Here we give the band gap, electron affinity and ionisation energy of 6 films with (10-10) faces. The values come from revPBE calculations in GPAW. The atomic positions and cells had been relaxed with PBE before these runs.

```
crystal          crystal structure             film  band gap (eV)  electron affinity (eV)  ionisation energy (eV)
MgCd2Se3(10-10)             P6_3mc            3.8 Å           2.27                     3.3                     5.6
CdS(10-10)                wurtzite            7.3 Å           1.73                     4.2                     5.9
InP(10-10)                wurtzite           14.6 Å           0.93                     4.2                     5.1
C(10-10)                  P6_3/mmc  8.7 Å, H-capped           2.12                     0.9                     3.0
BeTe(10-10)               wurtzite           13.8 Å           3.11                     2.1                     5.2
GaP(10-10)                wurtzite           16.8 Å           1.53                     3.6                     5.1
```

The table shows a trend. When the electron affinity is larger, the band gap is mostly smaller. Compare MgCd2Se3(10-10) and C(10-10): electron affinity 3.3 eV and 0.9 eV, band gap 2.27 eV and 2.12 eV. Here the crystal with the larger electron affinity has the larger band gap, against the trend.